The table lists the outward shift of the neighbours, maximum shift of a host atom and defect formation energy of 9 point defects in crystals that contain tin, calculated with PBEsol in VASP.

```
crystal      crystal structure                                                             defect  mean outward shift of neighbours (Å)  max. shift of a host atom (Å)  defect formation energy (eV)
Sn2Pb3Se2S3                R3m                  Sn-on-Se antisite (site 1 of 2), cell of 30 atoms                                  0.01                            0.1                         2.277
Cu2AuSn3              P6_3/mmc                                Au-on-Cu antisite, cell of 36 atoms                                  0.09                            0.1                        -0.192
Si3Ge3Sn2                   Cm  Ge-on-Sn antisite (next to 2 Ge, 1 Si and 1 Sn), cell of 32 atoms                                 -0.13                            0.1                        -0.131
SiGe7Sn4                  P3m1                  Sn-on-Ge antisite (site 1 of 7), cell of 36 atoms                                  0.13                            0.2                         0.272
SiGeSn2O8                 Cmmm                O vacancy (next to 1 Ge and 2 Sn), cell of 23 atoms                                 -0.11                            0.2                         3.937
SnGeSiC                 P6_3mc                                Si-on-Sn antisite, cell of 32 atoms                                 -0.21                            0.2                        -0.081
Rb2SnCl6                 Fm-3m                                Cl-on-Sn antisite, cell of 36 atoms                                  0.00                            0.3                         7.203
BaSn2PbO6                 Amm2                          O vacancy (2-fold site), cell of 29 atoms                                 -0.11                            0.4                         3.630
SiSnC2                    P3m1                C vacancy (next to 3 Si and 1 Sn), cell of 31 atoms                                  0.27                            0.5                         2.116
```

In this table, the maximum shift of a host atom and the outward shift of the neighbours show no clear relation. All defects are neutral, with energies given for atoms exchanged with the pure elements.